The lattice parameter b and lattice parameter c shown for the following 7 crystals of space group Pmn2_1 that contain nitrogen were obtained by calculation, with PBEsol as the method and GPAW as the code.

| crystal | b (Å) | c (Å) |
|---|---|---|
| TaVCN | 5.51 | 4.986 |
| In2PN | 6.74 | 6.183 |
| Zn3WN4 | 5.61 | 5.295 |
| Zn3MoN4 | 5.59 | 5.281 |
| MnNF | 4.69 | 4.421 |
| Al2PN | 6.20 | 5.510 |
| InAlN2 | 5.84 | 5.295 |

The lattice parameter b is largest for In2PN and smallest for MnNF, with values of 6.74 Å and 4.69 Å. On the whole, the lattice parameter b and the lattice parameter c rise together: a larger lattice parameter b mostly goes with a larger lattice parameter c.